# Elastic constant C44 and Young's modulus of crystals of three elements

Below are the calculated elastic constant C44 and Young's modulus of 12 crystals of three elements. The calculations used PBE as implemented in the unnamed plane-wave code.

```
crystal   structure  C44 (GPa)  Young's modulus (GPa)
TaNb2P3       P-6m2      187.7                    295
CoRuSi4      P4/mmm       88.3                    152
TiVZn6       P4/mmm       79.9                    135
Ti2MnIr      P4/mmm       79.5                    260
GaFe3C        Pm-3m       67.5                    250
Sc4Se3O3        R32       40.8                    105
CdSnP2        I-42d       39.1                     74
GaInSe3    P6_3/mmc       23.4                     44
GeSnO4       I4_1/a       22.5                    116
ZnCdO2         P3m1       20.9                     73
Cd3TeS2       I-4m2       20.7                     42
Rb2TaCl6      Fm-3m        6.1                     13
```

There is a general tendency for a higher elastic constant C44 to go with a higher Young's modulus. The tendency does not hold for CoRuSi4 and Ti2MnIr. Although the elastic constant C44 of CoRuSi4 is higher (88.3 GPa compared with 79.5 GPa), its Young's modulus of 152 GPa is lower than the 260 GPa of Ti2MnIr. The same kind of deviation appears for TiVZn6 and GaFe3C. With 79.9 GPa, TiVZn6 has the higher elastic constant C44 of the two (against 67.5 GPa for GaFe3C), and yet its Young's modulus of 135 GPa is lower than the value of 250 GPa for GaFe3C. With elastic constants C44 of 79.9 GPa and 79.5 GPa, TiVZn6 and Ti2MnIr are almost alike in this respect, but the Young's modulus is 135 GPa for TiVZn6 and 260 GPa for Ti2MnIr. The highest elastic constant C44 in the table belongs to TaNb2P3 (187.7 GPa), the lowest to Rb2TaCl6 (6.1 GPa).